### Change in volume per atom, density of states near the Fermi level and distance to the site's neighbours of germanium-doped crystals that contain nitrogen

This covers 8 germanium-doped crystals that contain nitrogen. For each one the table gives change in volume per atom, density of states near the Fermi level and distance to the site's neighbours, calculated with PBEsol in VASP.

```
crystal   crystal structure                      defect  change in volume (%)  DOS within 0.4 eV of the Fermi level (states/eV per atom)  mean distance to neighbours (Å)
Ga4As3N               P-43m  Ge-doped, cell of 32 atoms                   0.1                                                        0.2                           2.4411
AlGaPN                   Pm  Ge-doped, cell of 32 atoms                   4.1                                                        0.1                           2.4000
In2AsN                P-4m2  Ge-doped, cell of 32 atoms                   0.1                                                        0.2                           2.5926
ZrHfCN                  R3m  Ge-doped, cell of 28 atoms                   3.9                                                        0.3                           2.4856
Zr2InN             P6_3/mmc  Ge-doped, cell of 32 atoms                  −1.1                                                        0.4                           3.1402
AlIn2PN2               P3m1  Ge-doped, cell of 36 atoms                   0.5                                                        0.1                           2.4257
YIn3N4                Pm-3m  Ge-doped, cell of 32 atoms                   5.0                                                        0.2                           2.5812
LuTiN2               P4/mmm  Ge-doped, cell of 32 atoms                   4.2                                                        0.3                           2.4342
```

Crystals with a larger distance to the site's neighbours mostly have a higher density of states near the Fermi level as well. It's a tendency, not a rule. It doesn't hold for every pair. Ge-doped In2AsN has a distance to the site's neighbours of 2.5926 Å and Ge-doped LuTiN2 one of 2.4342 Å. Still, the density of states near the Fermi level of Ge-doped In2AsN (0.2 states/eV per atom) is lower than that of Ge-doped LuTiN2 (0.3 states/eV per atom). I split the table. The 4 crystals that contain indium average 2.6849 Å in distance to the site's neighbours. The remaining ones average 2.4402 Å. Ge-doped AlGaPN has the smallest distance to the site's neighbours here, 2.4000 Å. At the other end is Ge-doped Zr2InN, with 3.1402 Å. For Ge-doped LuTiN2 the distance to the site's neighbours is 2.4342 Å, for Ge-doped AlIn2PN2 it is 2.4257 Å, so nearly the same. The density of states near the Fermi level is 0.3 states/eV per atom for Ge-doped LuTiN2 but 0.1 states/eV per atom for Ge-doped AlIn2PN2.